We calculated the density, density of states near the Fermi level and volume per atom for 12 crystals of space group Pmm2 that contain carbon, using rev-vdW-DF2 in VASP, and collected the results in the table that follows. Keep in mind that the mean atomic mass is fixed by the formula and isn't calculated.

```
crystal  density (g/cm³)  mean atomic mass (u)  DOS within 0.2 eV of the Fermi level (states/eV per atom)  volume per atom (Å³)
TiSiSnC              4.9                  51.7                                                      0.734                  17.4
GePb4C3              8.9                 117.2                                                      0.458                  22.0
TiSiC2               3.7                  25.0                                                      0.398                  11.3
HfSiC2               7.7                  57.6                                                      0.372                  12.4
TaSiC2               8.3                  58.3                                                      0.362                  11.6
SiPb2C               8.0                 113.6                                                      0.347                  23.5
GePb3C4              9.0                  92.8                                                      0.344                  17.1
SiSnC2               4.8                  42.7                                                      0.341                  14.9
GeSn3C4              6.3                  59.6                                                      0.286                  15.7
TiSi3C4              3.0                  22.5                                                      0.173                  12.4
ZrSi3C4              3.4                  27.9                                                      0.168                  13.7
Si4GeC3              3.3                  27.6                                                      0.114                  13.8
```

The mean atomic mass and the density go the same way on the whole, in that the higher the one, the higher the other, as a rule rather than without fail. Compare GePb4C3 with GePb3C4. The mean atomic mass is higher for GePb4C3 (117.2 u against 92.8 u), but the density of GePb4C3 is lower (8.9 g/cm³ against 9.0 g/cm³).